## Net spin moment per atom and density of states near the Fermi level of crystals of space group I4mm

Below are 11 crystals of space group I4mm. The net spin moment per atom and density of states near the Fermi level shown for them are LDA results from FLEUR. The atoms were not relaxed in these runs. That step had been done before, with PBEsol.

<table>
<tr><th>crystal</th><th>net moment per atom (μB)</th><th>DOS within 0.2 eV of the Fermi level (states/eV per atom)</th></tr>
<tr><td>Al4CoNiPt2</td><td>0.00</td><td>0.51</td></tr>
<tr><td>GdIrSi3</td><td>1.37</td><td>0.33</td></tr>
<tr><td>SmInRh2Bi</td><td>1.19</td><td>2.59</td></tr>
<tr><td>Fe2Co2Ni</td><td>1.78</td><td>1.38</td></tr>
<tr><td>Fe2NiPt2</td><td>1.29</td><td>1.11</td></tr>
<tr><td>LuVCd</td><td>0.94</td><td>1.46</td></tr>
<tr><td>TiNbCu3</td><td>0.00</td><td>0.68</td></tr>
<tr><td>Fe4Ni3</td><td>1.51</td><td>1.05</td></tr>
<tr><td>AlCoNi</td><td>0.17</td><td>1.33</td></tr>
<tr><td>FeCoNi</td><td>1.51</td><td>1.27</td></tr>
<tr><td>Fe2CoPd2</td><td>1.54</td><td>0.82</td></tr>
</table>

Group the crystals. The 5 that contain iron have a mean net spin moment per atom of 1.53 μB. The remaining ones have a mean of 0.61 μB. The net spin moment per atom and the density of states near the Fermi level do not track each other here. Knowing one tells you little about the other.